This file covers 8 phosphorus-doped crystals. Their distance to the site's neighbours and change in volume per atom are results of calculations with PET-OMat-S in UPET, not measured values.

<table>
<tr><th>crystal</th><th>crystal structure</th><th>defect</th><th>mean distance to neighbours (Å)</th><th>change in volume (%)</th></tr>
<tr><td>TiNbB4</td><td>P6/mmm</td><td>P-doped, cell of 24 atoms</td><td>1.9135</td><td>3.7</td></tr>
<tr><td>ZnCo2S4</td><td>spinel</td><td>P-doped, cell of 28 atoms</td><td>2.2640</td><td>0.0</td></tr>
<tr><td>MgSe</td><td>wurtzite</td><td>P-doped, cell of 48 atoms</td><td>2.4508</td><td>-0.1</td></tr>
<tr><td>SiGe</td><td>wurtzite</td><td>P-doped, cell of 36 atoms</td><td>2.3710</td><td>-0.7</td></tr>
<tr><td>Si5Ge6Sn</td><td>Pm</td><td>P-doped, cell of 24 atoms</td><td>2.4137</td><td>-1.0</td></tr>
<tr><td>InCuSe2</td><td>I-42d</td><td>P-doped, cell of 32 atoms</td><td>2.3760</td><td>-1.0</td></tr>
<tr><td>Si3Ge</td><td>P-4m2</td><td>P-doped, cell of 32 atoms</td><td>2.3616</td><td>-0.6</td></tr>
<tr><td>Cd2HgTe2Se</td><td>Imm2</td><td>P-doped, cell of 30 atoms</td><td>2.5129</td><td>-2.1</td></tr>
</table>

The distance to the site's neighbours and the change in volume per atom broadly move in opposite directions: where the distance to the site's neighbours is larger, the change in volume per atom is usually smaller. P-doped MgSe and P-doped SiGe run against the tendency: with a distance to the site's neighbours of 2.4508 Å against 2.3710 Å, P-doped MgSe has the larger distance to the site's neighbours, whereas its change in volume per atom, -0.1 % against -0.7 %, is larger. The change in volume per atom ranges from -2.1 % for P-doped Cd2HgTe2Se to 3.7 % for P-doped TiNbB4.